### Table of effective hole mass and band gap for crystals that contain lanthanum

Below are calculated values of effective hole mass and band gap for 11 crystals that contain lanthanum. The calculations used PBEsol in SIESTA 5.4.2. All calculations start from structures that had been relaxed with PBE. Mean atomic masses are taken from the formulas.

```json
[
  {"crystal": "RbLaZr2O6 (Amm2)", "hole mass (mₑ)": 1.394, "mean atomic mass (u)": 50, "band gap (eV)": 3.050},
  {"crystal": "SrLiLaSn3O9 (P3m1)", "hole mass (mₑ)": 1.448, "mean atomic mass (u)": 49, "band gap (eV)": 0.610},
  {"crystal": "LaYAl2O6 (P-3m1)", "hole mass (mₑ)": 1.624, "mean atomic mass (u)": 38, "band gap (eV)": 3.270},
  {"crystal": "RbLaZrHfO6 (Amm2)", "hole mass (mₑ)": 1.429, "mean atomic mass (u)": 59, "band gap (eV)": 3.072},
  {"crystal": "LaScO3 (P3m1)", "hole mass (mₑ)": 1.880, "mean atomic mass (u)": 46, "band gap (eV)": 3.429},
  {"crystal": "CsLaZr2O6 (Amm2)", "hole mass (mₑ)": 1.387, "mean atomic mass (u)": 55, "band gap (eV)": 2.974},
  {"crystal": "SrLiLaTi3O9 (P3m1)", "hole mass (mₑ)": 1.402, "mean atomic mass (u)": 35, "band gap (eV)": 2.110},
  {"crystal": "RbLaZrHfO6 (Cm)", "hole mass (mₑ)": 1.387, "mean atomic mass (u)": 59, "band gap (eV)": 3.082},
  {"crystal": "RbLaHf2O6 (Amm2)", "hole mass (mₑ)": 1.341, "mean atomic mass (u)": 68, "band gap (eV)": 3.343},
  {"crystal": "LaLu2YO6 (Pm)", "hole mass (mₑ)": 1.003, "mean atomic mass (u)": 67, "band gap (eV)": 3.414},
  {"crystal": "LaY2NbO7 (Cmcm)", "hole mass (mₑ)": 1.890, "mean atomic mass (u)": 47, "band gap (eV)": 2.916}
]
```

- The largest effective hole mass here is 1.890 mₑ, for LaY2NbO7. The smallest is 1.003 mₑ, for LaLu2YO6.
- Crystals with a higher mean atomic mass mostly have a smaller effective hole mass. The tendency has exceptions.
- Compare LaY2NbO7 with SrLiLaTi3O9. The mean atomic mass of LaY2NbO7 is higher, at 47 u versus 35 u. Its effective hole mass, at 1.890 mₑ versus 1.402 mₑ, is larger all the same.